Crystals that contain phosphorus: calculated band gaps

For 9 crystals that contain phosphorus, the table shows the band gaps. These were obtained from G0W0@LDA calculations in ABINIT 10.8.3. The crystal structures had been relaxed with LDA before these calculations. The mean atomic mass depends only on the formula, not on the calculations.

| crystal | mean atomic mass (u) | band gap (eV) |
|---|---|---|
| In3AsP2 (P3m1) | 80.22 | 0.7 |
| InP (zinc blende) | 72.90 | 1.4 |
| Ga2AsP (P-4m2) | 61.34 | 1.7 |
| Ga2AsP (P3m1) | 61.34 | 1.4 |
| GaP (zinc blende) | 50.35 | 2.3 |
| Al2InP3 (P3m1) | 43.62 | 1.9 |
| Al2AsP (P3m1) | 39.96 | 2.2 |
| AlP (zinc blende) | 28.98 | 2.4 |
| NaMgP (P6_3mc) | 26.09 | 1.6 |

The band gap is largest for AlP, with 2.4 eV. It is smallest for In3AsP2, with 0.7 eV. As a tendency, the band gap is smaller in crystals whose mean atomic mass is higher. This does not hold for every pair. GaP does not fit the pattern when set beside NaMgP. Its mean atomic mass is higher (50.35 u against 26.09 u). Its band gap is larger (2.3 eV against 1.6 eV). Along AlP 2.4 eV, GaP 2.3 eV, InP 1.4 eV, one element is replaced by the next one down its group. Each step lowers the band gap. If only the 3 crystals that contain aluminium are counted, the mean band gap is 2.2 eV. The other crystals give a mean of 1.5 eV.